## Crystals of space group R3m: minimum direct gap, formation energy and lattice parameter a

The table holds calculated minimum direct gap, formation energy and lattice parameter a of 7 crystals of space group R3m. Method: r2SCAN+SOC. Program: the unnamed code. The column for mean atomic mass is not a result of the calculations. It is taken from the formula.

| crystal | minimum direct gap (eV) | mean atomic mass (u) | formation energy (eV/atom) | a (Å) |
|---|---|---|---|---|
| AlBN2 | 4.63 | 16 | -1.0843 | 2.852 |
| ScBN2 | 3.02 | 21 | -0.7858 | 3.008 |
| ZnAlPSe | 2.57 | 51 | -0.7876 | 3.924 |
| ZnCdSeS | 1.56 | 72 | -0.8401 | 4.076 |
| ZnPbSeS | 1.53 | 96 | -0.5760 | 4.048 |
| InBN2 | 1.16 | 38 | 0.0619 | 3.071 |
| ZnAlSbSe | 0.40 | 73 | -0.5262 | 4.224 |

AlBN2 has the largest minimum direct gap in the table, 4.63 eV. The smallest minimum direct gap belongs to ZnAlSbSe, with 0.40 eV. A higher formation energy mostly goes with a smaller minimum direct gap. ScBN2 does not follow this. Its formation energy is higher than that of ZnCdSeS, -0.7858 eV/atom against -0.8401 eV/atom. Yet its minimum direct gap is larger: 3.02 eV against 1.56 eV. Split the table by whether the crystals contain selenium. The 4 that do have a mean minimum direct gap of 1.51 eV. The others have a mean of 2.94 eV.

Limitation: the calculations do not establish that each crystal can be made. Some are purely hypothetical.